Below are 7 crystals of space group P6_3/mmc that contain nitrogen with their band gap, lattice parameter a and density. The values come from calculations with AM05, run in Quantum ESPRESSO. The mean atomic mass is not a calculated result. It follows from the formula.

```
crystal  band gap (eV)  mean atomic mass (u)  a (Å)  density (g/cm³)
MoN               0.00                    55  2.826              9.4
TaN               0.00                    97  2.905             15.3
Zr2RuN            0.00                    74  3.165              8.4
WN                0.00                    99  2.830             16.5
LaN               0.25                    76  4.271              6.0
ScN               0.36                    29  3.694              3.7
YN                0.63                    51  3.994              5.1
```

The band gap and the density tend to move in opposite directions. A larger band gap mostly goes with a lower density. One exception is YN. It has a larger band gap than ScN (0.63 eV against 0.36 eV), but a higher density (5.1 g/cm³ against 3.7 g/cm³). The largest value of the density is 16.5 g/cm³, for WN. The smallest is 3.7 g/cm³, for ScN. Consider ScN 3.7 g/cm³, YN 5.1 g/cm³, LaN 6.0 g/cm³. One element goes down a group from each crystal to the next. The density rises every time.